**Table of Fermi velocity and density of states near the Fermi level, crystals of space group P4/mmm**

This entry records calculated Fermi velocity and density of states near the Fermi level for 8 crystals of space group P4/mmm. All values were obtained with revPBE as implemented in FLEUR. Structural relaxation was carried out separately, with PBEsol, before the present calculations.

\begin{tabular}{lrr}
\hline
crystal & mean Fermi velocity (×10⁵ m/s) & DOS within 0.2 eV of the Fermi level (states/eV per atom) \\
\hline
AgSn & 11.8 & 0.4 \\
Ga2SbP & 8.1 & 0.5 \\
In2SbP & 7.3 & 0.6 \\
Al2SbP & 6.1 & 0.5 \\
FePt & 5.4 & 0.6 \\
ZrMoN2 & 5.2 & 0.6 \\
FePd & 4.8 & 0.6 \\
FeNi & 4.8 & 0.6 \\
\hline
\end{tabular}

A higher Fermi velocity generally goes together with a lower density of states near the Fermi level in this table. Comparing In2SbP with Al2SbP gives a counterexample. The Fermi velocity is higher for In2SbP (7.3 ×10⁵ m/s against 6.1 ×10⁵ m/s), while the density of states near the Fermi level is higher (0.6 states/eV per atom against 0.5 states/eV per atom). Taking the 3 crystals that contain iron as a group gives a mean Fermi velocity of 5.0 ×10⁵ m/s, compared with 7.7 ×10⁵ m/s for the rest of the table.